### Crystals that contain iron compared by bulk modulus and Poisson's ratio

Each row gives one of 11 crystals that contain iron. The columns hold the bulk modulus and Poisson's ratio, as calculated with SevenNet-0 in SevenNet.

| crystal | structure | bulk modulus (GPa) | Poisson's ratio |
|---|---|---|---|
| AlFeBi2O6 | R3 | 69.8 | 0.200 |
| MnFeNiPd | P4mm | 92.1 | 0.279 |
| LaFe2BiO6 | R3 | 98.8 | 0.273 |
| Fe2Ni | antifluorite | 123.1 | 0.418 |
| Fe3Ni2 | C2/m | 133.7 | 0.334 |
| ScNbFe4 | F-43m | 166.0 | 0.355 |
| Fe7PdPt8 | Cmmm | 168.9 | 0.357 |
| Fe13Si3 | Pm-3m | 173.9 | 0.360 |
| AlFeCo2 | Heusler | 185.2 | 0.351 |
| Fe2Ni9Pt | Cmmm | 215.0 | 0.375 |
| FeMo7 | Im-3m | 247.3 | 0.467 |

The Poisson's ratio is highest for FeMo7, with 0.467. It is lowest for AlFeBi2O6, with 0.200. Sorting by Poisson's ratio roughly sorts by bulk modulus in the same direction. The match is not exact. Fe2Ni and AlFeCo2 do not fit the tendency. The Poisson's ratio is 0.418 for Fe2Ni and 0.351 for AlFeCo2. The bulk modulus is 123.1 GPa for Fe2Ni and 185.2 GPa for AlFeCo2, so the bulk modulus of Fe2Ni is lower.